This entry collects calculated values of the volume per atom and Debye temperature for 17 crystals that contain gallium. All calculations were carried out in MACE 0.3.16 at the MACE-MPA-0 level.

| crystal | volume per atom (Å³) | elastic Debye temperature (K) |
|---|---|---|
| Al5Ga3Au4 (P-43m) | 18.912 | 242 |
| GaInB2N4 (Pm) | 10.927 | 490 |
| LaGa2 (P6/mmm) | 24.179 | 315 |
| Sc4Ga2Ge3O15 (Cc) | 12.545 | 531 |
| Ga2Pd3Pt3 (Fmmm) | 15.306 | 268 |
| AlGa2BAs4 (Cm) | 21.143 | 330 |
| GaIn6As7 (R3) | 28.852 | 220 |
| GaInCdS4 (P222) | 25.317 | 241 |
| AlGaMo6 (Pm-3) | 15.366 | 457 |
| AlGa2Ag3O6 (C2/m) | 12.191 | 434 |
| AlGa4N5 (I-4) | 11.472 | 625 |
| ScAlGa6In4N12 (Cm) | 13.184 | 455 |
| GaB2PN2 (I-4m2) | 9.581 | 713 |
| AlGa (Aem2) | 19.785 | 245 |
| GaAu2BiO4 (P-3m1) | 15.509 | 186 |
| GaSb (zinc blende) | 29.837 | 233 |
| Ga2PdPt5 (I4/mmm) | 15.308 | 261 |

Of all entries, the volume per atom is largest for GaSb and smallest for GaB2PN2, the values being 29.837 Å³ and 9.581 Å³ respectively. For most pairs of crystals in the table, the one with the larger volume per atom has the lower Debye temperature.

The tendency does not hold for LaGa2 and GaAu2BiO4. With a volume per atom of 24.179 Å³, LaGa2 exceeds GaAu2BiO4 (15.509 Å³) in this respect, but its Debye temperature of 315 K is higher than that of GaAu2BiO4, which is 186 K. A similar volume per atom does not imply a similar Debye temperature: AlGaMo6 and GaAu2BiO4, at 15.366 Å³ and 15.509 Å³, have Debye temperature values of 457 K and 186 K.